# Data brief: mean nearest-neighbour distance and density of crystals that contain cobalt

This brief covers 12 crystals that contain cobalt. Their mean nearest-neighbour distance and density were calculated with MACE-MPA-0, run in MACE. The mean atomic mass is fixed by the formula and does not depend on the calculations.

| crystal | structure | mean nearest-neighbour distance (Å) | mean atomic mass (u) | density (g/cm³) |
|---|---|---|---|---|
| ZrCoH3 | Cmcm | 1.7429 | 30.64 | 6.482 |
| CoNiB2 | P4/mmm | 2.1388 | 34.81 | 7.538 |
| Co3BiO8 | R-3m | 1.9239 | 42.81 | 5.931 |
| CoCuSiGe | Pm | 2.3221 | 55.80 | 6.987 |
| MnFe2CoNi8 | P4/mmm | 2.4965 | 57.93 | 8.559 |
| Co9Cu | Amm2 | 2.4778 | 59.39 | 8.987 |
| Co2Cu | P2/m | 2.4758 | 60.47 | 8.919 |
| Co2Cu | CdI2 type | 2.4614 | 60.47 | 8.890 |
| CoNi2PtB2 | Fmm2 | 2.1686 | 65.50 | 11.180 |
| CoNiRuGe6 | Imm2 | 2.4730 | 72.72 | 7.511 |
| CoCu2Ag | Cmmm | 2.6531 | 73.47 | 9.118 |
| TaCo2 | P6_3/mmc | 2.5091 | 99.61 | 12.967 |

On the whole, the mean atomic mass rises with the mean nearest-neighbour distance. Compare MnFe2CoNi8 with CoNi2PtB2: the mean nearest-neighbour distance is 2.4965 Å against 2.1686 Å, so larger for MnFe2CoNi8, while the mean atomic mass of MnFe2CoNi8 is lower, 57.93 u against 65.50 u.